Calculated volume per atom and density for 8 crystals of space group R-3m that contain cobalt follow. Method: RPBE, program: SIESTA.

| crystal | volume per atom (Å³) | density (g/cm³) |
|---|---|---|
| Ta7Co6 | 14.69 | 14.1 |
| Nb7Co6 | 14.61 | 8.8 |
| CoAg2O2 | 12.82 | 7.9 |
| CoAgO2 | 11.35 | 7.3 |
| CoO | 9.61 | 6.5 |
| CoNiO2 | 9.61 | 6.5 |
| MnCoO2 | 10.53 | 5.8 |
| LiCoO2 | 8.47 | 4.8 |

Crystals with a larger volume per atom mostly have a higher density as well. MnCoO2 and CoO break the pattern. Volume per atom: 10.53 Å³ for MnCoO2, 9.61 Å³ for CoO. Density: 5.8 g/cm³ for MnCoO2, 6.5 g/cm³ for CoO, so the density of MnCoO2 is lower. To get density in g/cm³, divide the mean atomic mass in u by the volume per atom in Å³ and multiply by 1.6605.